## Band gap and effective electron mass of crystals of space group P3m1

The table lists band gap and effective electron mass for 8 crystals of space group P3m1, calculated with r2SCAN in GPAW. All structures were relaxed with r2SCAN+D3(BJ) before these calculations.

| crystal | band gap (eV) | electron mass (mₑ) |
|---|---|---|
| GePbP2 | 0.394 | 0.32 |
| Al2TeSe | 1.350 | 0.65 |
| Al2Ga6TeSe7 | 0.861 | 0.46 |
| TiSnS4 | 0.716 | 0.90 |
| SnPbS4 | 0.808 | 0.41 |
| SiSnS4 | 1.193 | 0.45 |
| GeSnS4 | 0.898 | 0.40 |
| Ga2TeSe | 0.897 | 0.14 |

The table gives no clear connection between band gap and effective electron mass.